**Point defects in crystals that contain copper and their distance to the site's neighbours and change in volume per atom**

So what we're looking at is distance to the site's neighbours and change in volume per atom for 9 point defects in crystals that contain copper, all calculated with PBEsol in VASP 6.6.1.

| crystal | crystal structure | defect | mean distance to neighbours (Å) | change in volume (%) |
|---|---|---|---|---|
| SrCuSb | P6_3/mmc | Ge-doped, cell of 24 atoms | 2.43 | -1.0 |
| Cu3SbS4 | I-42m | W-doped, cell of 32 atoms | 2.25 | -1.5 |
| Ba2CuClO2 | R-3m | Pd-doped, cell of 24 atoms | 1.93 | 0.4 |
| Cu3Sn | P6_3/mmc | 8.33% Pt | 2.72 | 1.7 |
| ZrTiCu2 | Cm | 25% Ag | 2.71 | 0.0 |
| Ti2GaCuO6 | R3 | Co-doped, cell of 40 atoms | 2.07 | -0.4 |
| AlNiCuMo | Pmmm | 25% Ga | 2.64 | 0.0 |
| Cu5AuSn6 | P-3m1 | 5.56% Sb | 2.75 | 0.1 |
| ZrCuSi2 | P4/nmm | 12.5% Ta | 2.80 | -1.3 |

For change in volume per atom and distance to the site's neighbours, there's no clear pattern across the table. The change in volume per atom spans from -1.5 % for W-doped Cu3SbS4 up to 1.7 % for Cu3Sn with 8.33% Pt.